Density and mean nearest-neighbour distance of crystals that contain potassium

I calculated the density and mean nearest-neighbour distance of 13 crystals that contain potassium with PBEsol, using the unnamed plane-wave code, and collected the results in the table below.

```
crystal              structure  density (g/cm³)  mean nearest-neighbour distance (Å)
K4MoCO6                     C2             2.99                                1.914
K2GaBO4                  F-43m             3.43                                1.929
KAg2AsO4                 I-42m             5.44                                2.008
K6Si2O7                 P2_1/c             2.65                                2.055
K2TaNbO6                  I4mm             5.85                                2.115
KTaO3         cubic perovskite             7.03                                2.157
CsRbK2Nb4O12            I4/mmm             5.48                                2.176
KEuCu5Pd5                 Cmm2             8.72                                2.591
K2SeS2                  Cmc2_1             2.77                                2.633
KAlGe                   P4/nmm             3.07                                2.852
K2SiI5Br                  I4mm             4.13                                2.861
K5CuSb2                   R-3m             2.99                                3.135
K4PI                      R-3m             2.02                                3.239
```

The density and the mean nearest-neighbour distance appear unrelated in this set of crystals. Of all the crystals here, KEuCu5Pd5 has the highest density (8.72 g/cm³) and K4PI the lowest density (2.02 g/cm³).